## Distance to the site's neighbours, substitution energy, change in volume per atom and density of states near the Fermi level of sulfur-doped crystals from calculation

Using the unnamed code with PBEsol, we calculated the distance to the site's neighbours, substitution energy, change in volume per atom and density of states near the Fermi level of 13 sulfur-doped crystals, and the results are collected in the table.

```
crystal,crystal structure,defect,mean distance to neighbours (Å),substitution energy (eV),change in volume (%),DOS within 0.4 eV of the Fermi level (states/eV per atom)
NbO,Pm-3m,"S-doped, cell of 24 atoms",2.294,4.13,4.05,0.418
Sc3InO,Pm-3m,"S-doped, cell of 35 atoms",2.370,3.06,3.47,0.691
Ti4C3N,Pm-3m,"S-doped, cell of 32 atoms",2.302,2.07,3.33,0.270
Ba2IrO4,I4/mmm,"S-doped, cell of 35 atoms",2.315,2.05,3.02,0.468
Ba2NaTa3O9,P-3m1,"S-doped, cell of 30 atoms",2.387,3.62,2.86,0.205
TaC,rock salt,"S-doped, cell of 54 atoms",2.430,1.27,1.63,0.323
HfB2,P6/mmm,"S-doped, cell of 54 atoms",1.977,4.69,1.09,0.171
Ta2F,Fmmm,"S-doped, cell of 36 atoms",2.268,1.75,1.07,0.658
HfP,P6_3/mmc,"S-doped, cell of 32 atoms",2.536,-0.11,-0.31,0.283
ZrTe,WC type,"S-doped, cell of 36 atoms",2.752,-0.89,-1.35,0.255
CdSnSb2,R3m,"S-doped, cell of 28 atoms",2.729,-0.01,-1.44,0.299
Hf5Te4,I4/m,"S-doped, cell of 27 atoms",2.674,-0.95,-1.50,0.546
Si2GeSn,P3m1,"S-doped, cell of 36 atoms",2.619,-0.11,-1.58,0.172
```

In general, a higher substitution energy goes with a smaller distance to the site's neighbours in this table. For S-doped Ba2NaTa3O9 (substitution energy 3.62 eV, distance to the site's neighbours 2.387 Å) and S-doped Ta2F (substitution energy 1.75 eV, distance to the site's neighbours 2.268 Å), the tendency fails: the higher substitution energy belongs to S-doped Ba2NaTa3O9, yet its distance to the site's neighbours is larger. Of the entries, 4 contain oxygen. Their mean substitution energy is 3.21 eV, against 0.86 eV for the remainder. Energies refer to neutral defects and to atoms exchanged with the pure elements.